Listed here are 9 films with (001) faces with their surface energy and ionisation energy. The values were calculated with PBEsol, using the unnamed code.

```
crystal,crystal structure,film,surface energy (J/m²),ionisation energy (eV)
RuP4(001),P-1,11.6 Å,1.7,5.0
Ge2SnO6(001),C2/c,10.6 Å,1.3,7.2
Al2Ga2GeO8(001),C2/m,22.9 Å,1.5,6.8
WPbS4(001),I4_1/a,7.8 Å,0.1,6.0
LuGaO3(001),C2/m,17.9 Å,1.6,6.4
ZnMoO4(001),P2/c,4.9 Å,0.5,7.8
Ga2O3(001),C2/m,16.9 Å,1.2,6.8
HfO2(001),Pbca,5.1 Å,1.6,7.3
WPbO4(001),I4_1/a,14.9 Å,0.3,7.1
```

The values give no sign of a systematic link between the ionisation energy and the surface energy. Although the ionisation energy of Ge2SnO6(001) (7.2 eV) is close to that of WPbO4(001) (7.1 eV), the surface energy is 1.3 J/m² for the one and 0.3 J/m² for the other. No crystal in the table exceeds the surface energy of RuP4(001), which is 1.7 J/m², and none falls below that of WPbS4(001), which is 0.1 J/m².